The table lists the mean nearest-neighbour distance, elastic constant C11, elastic constant C44 and density of 14 crystals of two elements, as calculated with PBE in the unnamed code.

```
crystal           mean nearest-neighbour distance (Å)  C11 (GPa)  C44 (GPa)  density (g/cm³)
WGe2 (I4/mmm)                                    2.70     311.44     139.39             11.8
GeO2 (rutile)                                    1.90     258.23     130.30              5.9
Zr3N4 (Fd-3m)                                    2.14     288.34     103.50              5.7
AlRu (P2_13)                                     2.47     272.49      90.06              7.5
NiSi2 (fluorite)                                 2.36     181.29      70.00              4.7
Y2O3 (R-3c)                                      2.24     253.08      64.01              5.1
MgS (rock salt)                                  2.61     138.82      53.94              2.6
Si3As4 (P-43m)                                   2.42      96.57      46.33              4.1
TiPd (CsCl type)                                 2.75     122.87      45.51              8.0
YMg (CsCl type)                                  3.29      51.67      37.54              3.4
Hf3Ru2 (P6_3/m)                                  2.63     184.38      33.00             12.3
PtTe2 (Pa-3)                                     2.75     131.89      30.08             10.0
GeSe2 (I-42d)                                    2.40      28.46      15.76              4.3
SnO2 (P3_221)                                    1.97      19.96       7.91              4.5
```

The elastic constant C11 ranges from 19.96 GPa for SnO2 to 311.44 GPa for WGe2. Where the elastic constant C11 is higher, the elastic constant C44 is, as a rule, higher too. An exception is formed by Hf3Ru2 and Si3As4: the elastic constant C11 of Hf3Ru2 (184.38 GPa) is higher than that of Si3As4 (96.57 GPa), yet its elastic constant C44 (33.00 GPa) is lower than that of Si3As4 (46.33 GPa).